Computed work function, mean nearest-neighbour distance and surface energy for films that contain silicon

Below are calculated work function, mean nearest-neighbour distance and surface energy for 10 films that contain silicon. The values come from PBE calculations run in CP2K.

| crystal | crystal structure | film | work function (eV) | mean nearest-neighbour distance (Å) | surface energy (J/m²) |
|---|---|---|---|---|---|
| CoPtSi2(001) | P2_1 | 4.7 Å | 5.042 | 2.3553 | 0.8 |
| CoNiSi2(100) | P2_1 | 4.4 Å | 4.731 | 2.2924 | 1.3 |
| NiSi(100) | Pnma | 7.6 Å | 4.729 | 2.2902 | 2.1 |
| ZrSiS(100) | P4/nmm | 8.9 Å | 4.547 | 2.5684 | 1.7 |
| CoNiSiGe(100) | P2_1 | 4.5 Å | 4.453 | 2.3601 | 1.0 |
| HfSiO(100) | P4/nmm | 8.2 Å | 4.430 | 2.2308 | 1.1 |
| Pd2SiGe(001) | P2_1 | 10.7 Å | 4.304 | 2.4648 | 0.6 |
| TiNbSi4(110) | F222 | 4.1 Å | 4.149 | 2.5028 | 1.9 |
| TiSiGe(001) | C2/c | 8.7 Å | 3.923 | 2.5373 | 1.7 |
| NbSiGeC(11-20) | P3m1 | 3.7 Å | 3.366 | 2.0556 | 1.2 |

The mean nearest-neighbour distance does not follow the surface energy in any clear way.